**Computed maximum zone-centre phonon frequency without LO shift and bulk modulus for crystals of four elements**

For 11 crystals of four elements, the table gives the maximum zone-centre phonon frequency without LO shift and bulk modulus as obtained from PET-MAD-S 1.6+D3(BJ) calculations carried out with UPET. The column with the mean atomic mass is taken from the formula of each crystal rather than computed.

| crystal | structure | max. phonon at Γ, no LO shift (cm⁻¹) | bulk modulus (GPa) | mean atomic mass (u) |
|---|---|---|---|---|
| AlBPN | P3m1 | 810 | 164 | 20.7 |
| Mo4Te2Se3S3 | Pm | 408 | 45 | 81.0 |
| ScSb3Te4Se2 | Pm | 230 | 27 | 107.9 |
| Cd6TeSe2S3 | Cm | 288 | 53 | 88.0 |
| ZnAlBS4 | I-4 | 647 | 68 | 33.1 |
| Ba2Hf2N3F3 | P-4m2 | 860 | 129 | 73.1 |
| BeCdSeS | R3m | 607 | 66 | 58.1 |
| Hf3TiSe4S4 | P3m1 | 331 | 29 | 85.6 |
| Ca2Mg4Bi3P | Cm | 300 | 40 | 83.5 |
| ScBi2SbTe6 | R3m | 228 | 31 | 135.0 |
| GeSnSe3S | Pm | 326 | 39 | 76.7 |

The highest maximum zone-centre phonon frequency without LO shift in the table belongs to Ba2Hf2N3F3 (860 cm⁻¹), the lowest to ScBi2SbTe6 (228 cm⁻¹). The mean atomic mass and the maximum zone-centre phonon frequency without LO shift run roughly against each other: a higher mean atomic mass usually comes with a lower maximum zone-centre phonon frequency without LO shift.

The trend does not hold for Ba2Hf2N3F3 and ZnAlBS4. With 73.1 u, Ba2Hf2N3F3 has the higher mean atomic mass (against 33.1 u for ZnAlBS4), but its maximum zone-centre phonon frequency without LO shift is higher: 860 cm⁻¹ against 647 cm⁻¹. If we separate the 4 crystals that contain tellurium from the others, their mean maximum zone-centre phonon frequency without LO shift is 288 cm⁻¹ against 554 cm⁻¹.